The numbers below are calculated, not measured. They give density of states near the Fermi level and Fermi velocity for 11 crystals of the NiAs type, from SCAN runs in VASP 6.6.1. All crystal structures come from an earlier relaxation with r2SCAN. The mean atomic mass follows from the formula alone. The calculations don't give it.

| crystal | DOS within 0.2 eV of the Fermi level (states/eV per atom) | mean Fermi velocity (×10⁵ m/s) | mean atomic mass (u) |
|---|---|---|---|
| AuSn | 0.31 | 11.7 | 157.84 |
| SiSn | 0.47 | 10.7 | 73.40 |
| PtSn | 0.34 | 10.2 | 156.90 |
| PtSi | 0.33 | 9.6 | 111.58 |
| PdBi | 0.45 | 8.7 | 157.70 |
| PtGe | 0.42 | 8.1 | 133.86 |
| PtPb | 0.48 | 8.0 | 201.14 |
| InAs | 0.37 | 7.8 | 94.87 |
| PtSb | 0.44 | 7.6 | 158.42 |
| CrTe | 0.35 | 4.6 | 89.80 |
| TaN | 0.15 | 4.1 | 97.48 |

I see no clear link between density of states near the Fermi level and mean atomic mass in this table. The density of states near the Fermi level ranges from 0.15 states/eV per atom for TaN to 0.48 states/eV per atom for PtPb. The density of states near the Fermi level shows no steady trend in the series PtSi 0.33 states/eV per atom, PtGe 0.42 states/eV per atom, PtSn 0.34 states/eV per atom, PtPb 0.48 states/eV per atom, where only one element changes down a group.